Take 7 crystals of two elements. Their formation energy and heat capacity at 300 K, as listed below, were obtained from PBEsol calculations in Quantum ESPRESSO.

```
crystal    structure  formation energy (eV/atom)  isobaric heat capacity at 300 K (J/(K·mol of atoms))
SrTe       rock salt                     −1.7375                                                  25.0
LiBr       rock salt                     −1.6816                                                  25.3
ScAu2         I4/mmm                     −0.8494                                                  24.7
MgTe        wurtzite                     −0.8225                                                  23.5
Sr2N            R-3m                     −0.6544                                                  23.5
CdTe     zinc blende                     −0.3690                                                  24.4
SrAl4         I4/mmm                     −0.2307                                                  23.4
```

SrAl4 has the highest formation energy here, −0.2307 eV/atom. SrTe has the lowest, −1.7375 eV/atom. The formation energy and the heat capacity at 300 K tend to go opposite ways. A higher formation energy usually comes with a lower heat capacity at 300 K. There can be exceptions. Compare CdTe with MgTe. The formation energy is −0.3690 eV/atom for CdTe and −0.8225 eV/atom for MgTe. The heat capacity at 300 K is 24.4 J/(K·mol of atoms) for CdTe and 23.5 J/(K·mol of atoms) for MgTe. So here the trend breaks, since the heat capacity at 300 K of CdTe is higher.